### Crystals that contain oxygen, band gaps

I calculated the band gaps of 9 crystals that contain oxygen with LDA in FLEUR MaX-R8.1, and the table below lists the results. The crystal structures were relaxed beforehand with r2SCAN+D3(BJ), not with the method used here. The mean atomic mass is determined by the formula and is not a computed result.

```
crystal    structure  mean atomic mass (u)  band gap (eV)
MgTiO3          P4mm                  24.0           2.82
MgSnO2          P4mm                  43.8           1.52
MgSnO2        P4/nmm                  43.8           1.50
MgSn3O4         P4mm                  55.6           1.05
SnO           Pmn2_1                  67.4           1.34
HfO2       CdI2 type                  70.2           4.33
SnPbO2          P4mm                  89.5           0.59
Hg2SnPbO5       P3m1                  89.7           0.00
HgO        rock salt                 108.3           0.00
```

As a rule, a larger band gap goes with a lower mean atomic mass in this table. HfO2 does not fit this: its band gap is larger than that of MgSnO2 (P4/nmm) (4.33 eV against 1.50 eV), yet its mean atomic mass is higher (70.2 u against 43.8 u). For the 6 entries that contain tin, the mean band gap comes to 1.00 eV, compared with 2.38 eV for all others.

LDA usually gives band gaps below the measured values.